We used UPET with PET-OMat-S to calculate the bulk modulus and mean nearest-neighbour distance of 9 crystals of space group R-3, and the table summarizes what came out.

| crystal | bulk modulus (GPa) | mean nearest-neighbour distance (Å) |
|---|---|---|
| K6InAuS4 | 15.2 | 2.833 |
| ScAlBr6 | 23.7 | 2.555 |
| Cr2Te3 | 33.5 | 2.729 |
| V3CrTe6 | 47.2 | 2.747 |
| CaCrB2O6 | 113.9 | 1.543 |
| Ti2AlFeO6 | 145.0 | 1.950 |
| MgRuO3 | 148.2 | 2.016 |
| Ag2WSnO6 | 162.0 | 2.057 |
| Cu2PtWO6 | 186.9 | 1.966 |

There is a general tendency for the mean nearest-neighbour distance to be smaller where the bulk modulus is higher. Ag2WSnO6 and CaCrB2O6 run against this tendency. Although the bulk modulus of Ag2WSnO6 is higher, 162.0 GPa as against 113.9 GPa, its mean nearest-neighbour distance (2.057 Å) is larger than that of CaCrB2O6 (1.543 Å). Of all the crystals listed, Cu2PtWO6 has the highest bulk modulus (186.9 GPa) and K6InAuS4 the lowest (15.2 GPa).